Computed values of maximum atomic spin moment and gap between filled and empty levels across point defects in crystals that contain strontium

For 6 point defects in crystals that contain strontium, the maximum atomic spin moment and gap between filled and empty levels were calculated with HISS using the unnamed plane-wave code. The results are collected in the following table.

```json
[
  {"crystal": "SrHfO3", "crystal structure": "I4/mcm", "defect": "K-doped, cell of 30 atoms", "max. spin moment of an atom (μB)": 0.117, "gap between filled and empty levels (eV)": 0.0},
  {"crystal": "SrAgBiSe3", "crystal structure": "P2_1/m", "defect": "Sn-doped, cell of 24 atoms", "max. spin moment of an atom (μB)": 0.209, "gap between filled and empty levels (eV)": 0.4},
  {"crystal": "SrWO4", "crystal structure": "I4_1/a", "defect": "K-doped, cell of 24 atoms", "max. spin moment of an atom (μB)": 0.400, "gap between filled and empty levels (eV)": 0.6},
  {"crystal": "Sr3V2O8", "crystal structure": "R-3m", "defect": "P-doped, cell of 52 atoms", "max. spin moment of an atom (μB)": 0.435, "gap between filled and empty levels (eV)": 2.3},
  {"crystal": "SrZrO3", "crystal structure": "Pnma", "defect": "8.33% P", "max. spin moment of an atom (μB)": 0.546, "gap between filled and empty levels (eV)": 2.0},
  {"crystal": "SrTiO3", "crystal structure": "I4/mcm", "defect": "Ir-doped, cell of 40 atoms", "max. spin moment of an atom (μB)": 0.588, "gap between filled and empty levels (eV)": 2.1}
]
```

As a rule, the crystals whose maximum atomic spin moment is larger are also those whose gap between filled and empty levels is larger. The tendency is not without exceptions. Not every pair follows the trend, however. SrZrO3 with 8.33% P has a larger maximum atomic spin moment than P-doped Sr3V2O8, with 0.546 μB compared with 0.435 μB, but its gap between filled and empty levels of 2.0 eV is smaller than the 2.3 eV of P-doped Sr3V2O8. No crystal in the table exceeds the gap between filled and empty levels of P-doped Sr3V2O8, which is 2.3 eV, and none falls below that of K-doped SrHfO3, which is 0.0 eV.